A table of Debye temperature, density of states near the Fermi level, volume per atom and longitudinal speed of sound for crystals that contain carbon

Here we summarize PBEsol calculations in the unnamed plane-wave code of the Debye temperature, density of states near the Fermi level, volume per atom and longitudinal speed of sound for 9 crystals that contain carbon.

| crystal | structure | elastic Debye temperature (K) | DOS within 0.2 eV of the Fermi level (states/eV per atom) | volume per atom (Å³) | longitudinal speed of sound (km/s) |
|---|---|---|---|---|---|
| VCrCN | P4/mmm | 834 | 0.87 | 8.39 | 9.0 |
| Ti2CO | R-3m | 817 | 0.41 | 9.77 | 9.1 |
| Nb2VCN2 | P-6m2 | 776 | 0.41 | 10.13 | 8.7 |
| TiNb2CN2 | P3m1 | 722 | 0.43 | 10.31 | 8.5 |
| HfVMoC2 | R3m | 551 | 0.31 | 11.80 | 6.6 |
| W2C | CdI2 type | 448 | 0.47 | 12.33 | 5.7 |
| Ta2VMoC2 | P3m1 | 481 | 0.41 | 12.55 | 6.1 |
| NbWC | Pmn2_1 | 510 | 0.44 | 12.91 | 6.5 |
| Ti4InSnC2 | P-6m2 | 545 | 0.37 | 14.60 | 6.7 |

If you sort the crystals by Debye temperature, the longitudinal speed of sound mostly increases along with it, though a few crystals break the pattern. The trend does not hold for VCrCN and Ti2CO. With 834 K against 817 K, VCrCN has the higher Debye temperature, and still its longitudinal speed of sound, at 9.0 km/s, is lower than that of Ti2CO, at 9.1 km/s. The Debye temperature spans from 448 K for W2C to 834 K for VCrCN. The mean Debye temperature is 777 K for the 3 crystals that contain nitrogen and 559 K for all others.